### Table of elastic constant C33 and shear modulus for crystals of space group P-6m2

This table covers elastic constant C33 and shear modulus for 16 crystals of space group P-6m2. The numbers come from calculations. They were run in UPET with PET-OMAD-S.

| crystal | C33 (GPa) | shear modulus (GPa) |
|---|---|---|
| Ta2VN3 | 743.1 | 211.76 |
| TaMo4CN4 | 651.8 | 161.75 |
| VW3N4 | 625.5 | 151.84 |
| TaWMoN3 | 620.6 | 146.52 |
| Zr2HfNbN4 | 452.6 | 141.74 |
| Hf2NbMoN4 | 457.0 | 131.23 |
| Zr3HfAlN3 | 291.0 | 111.36 |
| NiRu2Mo | 479.1 | 106.55 |
| ZnSiN2 | 323.6 | 74.28 |
| Ti4HgPbC2 | 216.9 | 73.93 |
| MgBe3 | 175.7 | 62.34 |
| Au2SnBi | 136.1 | 19.81 |
| Lu2Sc2Si3 | 85.4 | 15.57 |
| RbSr2AsI2 | 42.8 | 12.01 |
| Li5Hg | 34.0 | 5.50 |
| La2Sc2Si3 | 96.6 | 3.27 |

The shear modulus tends to follow the elastic constant C33. Crystals whose elastic constant C33 is higher mostly have a shear modulus that is higher. An exception is NiRu2Mo compared with Zr2HfNbN4. Its elastic constant C33 is higher: 479.1 GPa versus 452.6 GPa. Its shear modulus is lower: 106.55 GPa versus 141.74 GPa. The mean shear modulus is 141.31 GPa for the 8 crystals that contain nitrogen. It is 37.37 GPa for the remaining ones. Among these crystals, Ta2VN3 has the highest shear modulus. La2Sc2Si3 has the lowest one.